Gap between filled and empty levels and change in volume per atom of manganese-doped crystals

Below are 7 manganese-doped crystals with their gap between filled and empty levels and change in volume per atom. All values were calculated with r2SCAN using the unnamed plane-wave code.

| crystal | crystal structure | defect | gap between filled and empty levels (eV) | change in volume (%) |
|---|---|---|---|---|
| WO3 | P6/mmm | Mn-doped, cell of 24 atoms | 0.00 | −1.77 |
| SnO2 | Pa-3 | Mn-doped, cell of 48 atoms | 1.81 | −1.46 |
| Al2Ru | Fddd | Mn-doped, cell of 48 atoms | 0.00 | −0.33 |
| BaSi2 | Pnma | Mn-doped, cell of 24 atoms | 0.16 | −0.24 |
| B | R-3m | Mn-doped, cell of 48 atoms | 0.60 | 0.38 |
| SiGe4 | I-4m2 | Mn-doped, cell of 30 atoms | 0.00 | 0.76 |
| Si3N4 | P6_3/m | Mn-doped, cell of 42 atoms | 0.45 | 1.04 |

The largest change in volume per atom in the table belongs to Mn-doped Si3N4 (1.04 %), the smallest to Mn-doped WO3 (−1.77 %). No clear link between change in volume per atom and gap between filled and empty levels appears here. The mean change in volume per atom is 0.52 % among the 3 crystals that contain silicon and −0.80 % among the rest.